Below are 14 crystals of space group R3m that contain antimony with their mean nearest-neighbour distance, Poisson's ratio and Young's modulus. All values were calculated with PET-MAD-S 1.6 using UPET 0.3.1.

\begin{tabular}{lrrr}
\hline
crystal & mean nearest-neighbour distance (Å) & Poisson's ratio & Young's modulus (GPa) \\
\hline
Ga3In2Sb5 & 2.700 & 0.2661 & 63.1 \\
RbK2Au3Sb2 & 3.047 & 0.3455 & 21.2 \\
In2SbAs & 2.690 & 0.3070 & 56.1 \\
GaBSbAs & 2.220 & 0.2096 & 140.9 \\
GaIn6Sb7 & 2.792 & 0.2888 & 56.0 \\
GaIn3SbP3 & 2.499 & 0.2846 & 78.4 \\
GaIn6Sb2As5 & 2.630 & 0.2979 & 62.5 \\
In5Sb3P2 & 2.663 & 0.3040 & 58.0 \\
AlGaIn2Sb4 & 2.705 & 0.2818 & 59.0 \\
InAuSb2 & 2.707 & 0.4295 & 21.9 \\
Ga3In2Sb4P & 2.612 & 0.2737 & 64.4 \\
Al7Sb6As & 2.628 & 0.2743 & 71.6 \\
V6BiSb3 & 2.669 & 0.3433 & 104.0 \\
Al7Sb5As2 & 2.583 & 0.2657 & 76.8 \\
\hline
\end{tabular}

Values of mean nearest-neighbour distance range from 2.220 Å for GaBSbAs to 3.047 Å for RbK2Au3Sb2. As a tendency, a higher Young's modulus goes with a smaller mean nearest-neighbour distance. Compare V6BiSb3 with Ga3In2Sb4P: the Young's modulus is 104.0 GPa against 64.4 GPa, so higher for V6BiSb3, while the mean nearest-neighbour distance of V6BiSb3 is larger, 2.669 Å against 2.612 Å. Another exception is Ga3In2Sb5. Although it has a higher Young's modulus than In5Sb3P2 (63.1 GPa compared with 58.0 GPa), its mean nearest-neighbour distance of 2.700 Å is larger than the 2.663 Å found for In5Sb3P2.